### Change in volume per atom and maximum atomic spin moment in hydrogen-doped crystals, computed values

Below are change in volume per atom and maximum atomic spin moment for 8 hydrogen-doped crystals. All numbers come from PBE calculations run in VASP.

| crystal | crystal structure | defect | change in volume (%) | max. spin moment of an atom (μB) |
|---|---|---|---|---|
| Al2O3 | R-3c | H-doped, cell of 40 atoms | 1.01 | 0.1 |
| CeO2 | I4/mmm | H-doped, +1.6% biaxial strain in the (001) plane, cell of 24 atoms | 0.27 | 0.2 |
| SiO2 | C2 | H-doped, cell of 24 atoms | 2.58 | 0.2 |
| YNbO4 | P2/c | H-doped, cell of 24 atoms | 0.03 | 0.4 |
| LaYNb2O8 | C2 | H-doped, cell of 24 atoms | -1.13 | 0.6 |
| CoNiO2 | R-3m | H-doped, cell of 28 atoms | -1.82 | 2.3 |
| CrF3 | R-3c | H-doped, cell of 32 atoms | -0.70 | 2.8 |
| ZnCr2O4 | I4_1/amd | H-doped, cell of 28 atoms | -0.70 | 3.0 |

At 2.58 %, the change in volume per atom of H-doped SiO2 is the largest in the set, while H-doped CoNiO2 sits at the bottom with -1.82 %. Sorting by change in volume per atom puts the crystals roughly, but not strictly, in order of falling maximum atomic spin moment. Not every pair fits. H-doped ZnCr2O4 has -0.70 % for the change in volume per atom and H-doped CoNiO2 has -1.82 %, but the maximum atomic spin moment of H-doped ZnCr2O4 (3.0 μB) is larger than that of H-doped CoNiO2 (2.3 μB).